Computed net spin moment per atom, formation energy and mean nearest-neighbour distance for a set of crystals that contain copper

For 9 crystals that contain copper, the table reports net spin moment per atom, formation energy and mean nearest-neighbour distance as obtained from calculations with LDA. These calculations were carried out in VASP. The mean atomic mass requires no calculation beyond the formula of each crystal.

```json
[
  {"crystal": "Cr2CuSe4", "structure": "spinel", "net moment per atom (μB)": 0.72, "formation energy (eV/atom)": -0.36, "mean atomic mass (u)": 69.06, "mean nearest-neighbour distance (Å)": 2.3550},
  {"crystal": "Co2Cu11Ag3", "structure": "P3m1", "net moment per atom (μB)": 0.18, "formation energy (eV/atom)": 0.16, "mean atomic mass (u)": 71.28, "mean nearest-neighbour distance (Å)": 2.4970},
  {"crystal": "MnNi2Cu", "structure": "Cmmm", "net moment per atom (μB)": 0.00, "formation energy (eV/atom)": 0.09, "mean atomic mass (u)": 58.97, "mean nearest-neighbour distance (Å)": 2.4512},
  {"crystal": "NiCu", "structure": "R-3m", "net moment per atom (μB)": 0.00, "formation energy (eV/atom)": 0.00, "mean atomic mass (u)": 61.12, "mean nearest-neighbour distance (Å)": 2.4445},
  {"crystal": "CoNiCuPt", "structure": "Pmmm", "net moment per atom (μB)": 0.59, "formation energy (eV/atom)": 0.02, "mean atomic mass (u)": 94.06, "mean nearest-neighbour distance (Å)": 2.5295},
  {"crystal": "AlCoCuIr", "structure": "P3m1", "net moment per atom (μB)": 0.15, "formation energy (eV/atom)": -0.09, "mean atomic mass (u)": 85.42, "mean nearest-neighbour distance (Å)": 2.4637},
  {"crystal": "MgZn2CuO4", "structure": "Pm", "net moment per atom (μB)": 0.10, "formation energy (eV/atom)": -1.73, "mean atomic mass (u)": 35.33, "mean nearest-neighbour distance (Å)": 1.9307},
  {"crystal": "Mg2CuO3", "structure": "P-3m1", "net moment per atom (μB)": 0.17, "formation energy (eV/atom)": -2.25, "mean atomic mass (u)": 26.69, "mean nearest-neighbour distance (Å)": 2.0720},
  {"crystal": "RbYCuN2", "structure": "P-4m2", "net moment per atom (μB)": 0.05, "formation energy (eV/atom)": -0.45, "mean atomic mass (u)": 53.19, "mean nearest-neighbour distance (Å)": 2.3425}
]
```

In most cases, a higher formation energy goes with a larger mean nearest-neighbour distance. One exception concerns Co2Cu11Ag3 and CoNiCuPt. Of the two, Co2Cu11Ag3 has the higher formation energy, at 0.16 eV/atom compared with 0.02 eV/atom. Its mean nearest-neighbour distance of 2.4970 Å is nevertheless smaller than the 2.5295 Å found for CoNiCuPt. Of the crystals listed, Co2Cu11Ag3 has the highest formation energy, at 0.16 eV/atom. The lowest formation energy belongs to Mg2CuO3, at -2.25 eV/atom. Averaged over the 3 crystals that contain nickel, the formation energy is 0.04 eV/atom. For the rest of the table the mean is -0.79 eV/atom. Whether every crystal listed here can be synthesised is not settled by such calculations. Some are known only from theory.